Values of mean nearest-neighbour distance, effective hole mass and band gap calculated for crystals of space group Pmn2_1

For 6 crystals of space group Pmn2_1, the mean nearest-neighbour distance, effective hole mass and band gap were calculated with LDA. The calculations were performed with SIESTA, and the results are collected in the table.

```
crystal	mean nearest-neighbour distance (Å)	hole mass (mₑ)	band gap (eV)
In2SeS	2.579	0.2	0.32
MgCd2S3	2.467	0.6	1.61
MgHg2S3	2.465	0.4	0.38
MgZn2S3	2.331	0.5	2.54
TaNbO5	1.886	2.2	1.74
Li2CdSiO4	1.773	1.8	2.99
```

Where the band gap is larger, the mean nearest-neighbour distance is mostly smaller. This trend is not followed by MgCd2S3 and MgHg2S3. For MgCd2S3, the band gap is 1.61 eV and the mean nearest-neighbour distance is 2.467 Å, while for MgHg2S3 they are 0.38 eV and 2.465 Å. Thus the band gap of MgCd2S3 is larger, but its mean nearest-neighbour distance is larger. The band gap decreases steadily in the series MgZn2S3 2.54 eV, MgCd2S3 1.61 eV, MgHg2S3 0.38 eV, where a single element is replaced by successively heavier members of its group. The band gap ranges from 0.32 eV for In2SeS to 2.99 eV for Li2CdSiO4.